### On the band gap, electron affinity and ionisation energy of films that contain zinc

The table lists the band gap, electron affinity and ionisation energy of 6 films that contain zinc, calculated with r2SCAN+D3(BJ) in the unnamed code. All structures used here had first been relaxed with PBEsol.

| crystal | crystal structure | film | band gap (eV) | electron affinity (eV) | ionisation energy (eV) |
|---|---|---|---|---|---|
| Zn5Se2S3(100) | C2 | 17.3 Å | 1.801 | 4.2 | 5.95 |
| MgZnCdO3(010) | Cm | 5.0 Å | 1.906 | 3.8 | 5.70 |
| Mg5Zn10Te9Se6(100) | – | 11 Å, Se at the surface | 2.122 | 3.6 | 5.70 |
| Mg5Zn10Te9S6(100) | – | 11 Å, S at the surface | 1.892 | 3.7 | 5.63 |
| MgZn2Te3(100) | – | 11 Å, Te at the surface | 2.346 | 3.3 | 5.62 |
| ZnTe(110) | zinc blende | 10.7 Å | 2.146 | 3.2 | 5.38 |

Crystals with a larger electron affinity tend to have a higher ionisation energy as well, though not without exception. Compare Mg5Zn10Te9S6(100) and Mg5Zn10Te9Se6(100): the first has the larger electron affinity, 3.7 eV against 3.6 eV, but its ionisation energy is lower, 5.63 eV against 5.70 eV. The electron affinity ranges from 3.2 eV for ZnTe(110) to 4.2 eV for Zn5Se2S3(100).